We calculate the band gaps of 12 crystals that contain magnesium with PBE0@PBE in GPAW 26.7.0 and collect the values in the table below. The calculations start from structures already relaxed with PBEsol. Unlike the other columns, the mean atomic mass follows directly from the formula.

| crystal | band gap (eV) | mean atomic mass (u) |
|---|---|---|
| Mg3PbSe4 (P-43m) | 2.74 | 74.5 |
| Mg3CdSe4 (P-43m) | 3.67 | 62.7 |
| Mg4TeSe2S (Pmm2) | 3.31 | 51.9 |
| MgZn2CdO4 (Pm) | 3.13 | 41.4 |
| MgSnO3 (R32) | 4.68 | 38.2 |
| Mg3SeS2 (I-4m2) | 4.66 | 36.0 |
| Mg2GeSnO6 (Pm) | 2.48 | 33.6 |
| MgZnO2 (Ima2) | 4.33 | 30.4 |
| MgCdS2O8 (Amm2) | 6.52 | 27.4 |
| RbNaMg2F6 (P4/mmm) | 9.66 | 27.1 |
| Mg3ReH7 (P6_3/mmc) | 4.42 | 24.2 |
| Mg2P2O7 (C2/m) | 8.25 | 20.2 |

The band gap peaks at 9.66 eV for RbNaMg2F6 and bottoms out at 2.48 eV for Mg2GeSnO6. In most pairs of crystals, the one with the higher mean atomic mass has the smaller band gap. Compare Mg3CdSe4 with Mg2GeSnO6: Mg3CdSe4 has the higher mean atomic mass (62.7 u versus 33.6 u) but the larger band gap (3.67 eV versus 2.48 eV).